### Crystals of space group Amm2: minimum direct gap, effective electron mass and effective hole mass from calculation

Using PBEsol as implemented in GPAW 26.7.0, we computed the minimum direct gap, effective electron mass and effective hole mass of 7 crystals of space group Amm2, and the table shows them side by side.

```
crystal       minimum direct gap (eV)  electron mass (mₑ)  hole mass (mₑ)
Zr3SnO8                         3.117                0.63             1.6
NbPb2BiO6                       1.699                0.55             0.6
HfPbO3                          2.756                0.33             0.6
PbZrO3                          2.803                0.34             0.6
CaZnCd2O4                       0.511                0.14             0.4
HfCd2Cu4SnS8                    0.387                0.13             0.3
Cs2CdSnBr5Cl                    1.502                0.28             0.2
```

Across the table, effective electron masses run from 0.13 mₑ for HfCd2Cu4SnS8 to 0.63 mₑ for Zr3SnO8. Crystals with a larger minimum direct gap tend to have a larger effective electron mass as well. The rule does not hold for every pair. HfPbO3 has a larger minimum direct gap than NbPb2BiO6 (2.756 eV against 1.699 eV), yet a smaller effective electron mass (0.33 mₑ against 0.55 mₑ).